# A table of maximum gap near the Fermi level and distance to the site's neighbours for point defects in crystals that contain sulfur

We calculated the maximum gap near the Fermi level and distance to the site's neighbours of 9 point defects in crystals that contain sulfur with r2SCAN, using GPAW 26.7.0. The table shows the results.

| crystal | crystal structure | defect | max. gap near the Fermi level (eV) | mean distance to neighbours (Å) |
|---|---|---|---|---|
| ZnS | Imm2 | 25% P, +0.75% biaxial strain in the (110) plane | 2.6 | 2.308 |
| Mo2SeS3 | – | 16.7% P, sheet | 1.1 | 2.394 |
| Cd4Se3S | P-43m | Al-doped, cell of 32 atoms | 1.1 | 2.398 |
| Pt4TeSe3S4 | – | 25% Ga, sheet | 1.1 | 2.547 |
| Cd2SeS | P3m1 | 16.7% Ag | 0.6 | 2.598 |
| Li3NbS4 | P-43m | 12.5% As | 2.0 | 2.695 |
| Mg2Pb4SeS5 | P3m1 | Sb-doped, cell of 36 atoms | 0.2 | 2.877 |
| CdZnS2 | P3m1 | 25% I | 1.3 | 2.934 |
| Ba3SeS2 | P-6m2 | 8.33% La | 2.3 | 3.052 |

Among these crystals, the maximum gap near the Fermi level is largest for ZnS with 25% P (2.6 eV) and smallest for Sb-doped Mg2Pb4SeS5 (0.2 eV). For these crystals, knowing the maximum gap near the Fermi level says little about the distance to the site's neighbours. For the 6 crystals that contain selenium, the mean maximum gap near the Fermi level comes to 1.1 eV. The remaining crystals have a mean of 2.0 eV.